Calculated density and volume per atom of crystals of space group I-4

Calculations with PET-OMat-S in UPET 0.3.1 supplied the density and volume per atom shown here for 11 crystals of space group I-4. The mean atomic mass comes straight from the formula. It is not an output of the calculations.

```
crystal	density (g/cm³)	mean atomic mass (u)	volume per atom (Å³)
ZrHf5N8	8.332	78.27	15.6
Gd2MoSiO8	6.384	47.21	12.3
GaInAg2Te4	5.663	113.84	33.4
ZrZnCu2Se4	5.266	74.95	23.6
BaFeSnTe4	5.202	117.47	37.5
AlInAg2Se4	5.158	84.18	27.1
AlIn4As5	5.059	86.09	28.3
MgCu2SiTe4	5.041	86.24	28.4
NaGa2AgTe4	4.835	97.59	33.5
Al2CdSe4	4.264	68.89	26.8
ZnSO4	2.804	26.91	15.9
```

The volume per atom and the mean atomic mass tend to rise together in this table. A crystal with a larger volume per atom will most often have a higher mean atomic mass. A few may break the pattern. The trend does not hold for every pair. Compare Al2CdSe4 with ZrHf5N8. The volume per atom of Al2CdSe4 is 26.8 Å³, that of ZrHf5N8 is 15.6 Å³. But the mean atomic mass of Al2CdSe4 is lower, at 68.89 u against 78.27 u.